Table of maximum atomic spin moment and band gap for crystals of space group P-1

The following table covers 6 crystals of space group P-1. The maximum atomic spin moment and band gap given there were calculated in the unnamed plane-wave code with r2SCAN+rVV10. The column for mean atomic mass requires no calculation, since it follows from the formula. It is worth keeping in mind that not all of these crystals are necessarily possible to make. Calculations like these cannot tell, and some exist only on paper.

```
crystal    max. spin moment of an atom (μB)  band gap (eV)  mean atomic mass (u)
MnSb2F12                                4.2           2.51                  35.1
MgMnW2O8                                4.2           1.61                  47.9
Ba2LaRuO6                               1.8           0.96                  61.1
VMnSn2Se8                               3.5           0.00                  81.3
TiVMo2S8                                1.0           0.00                  45.6
CoAuH4O4                                1.9           0.00                  32.4
```

Taking separately the 3 crystals that contain manganese, I find a mean band gap of 1.37 eV, compared with 0.32 eV for the other crystals. The maximum atomic spin moment and the band gap tend to rise together: crystals with a larger maximum atomic spin moment mostly show a larger band gap. For VMnSn2Se8 and Ba2LaRuO6 the tendency is reversed. The maximum atomic spin moment is 3.5 μB for VMnSn2Se8 and 1.8 μB for Ba2LaRuO6, while the band gap is 0.00 eV and 0.96 eV, so that the band gap of VMnSn2Se8 is smaller despite its larger maximum atomic spin moment.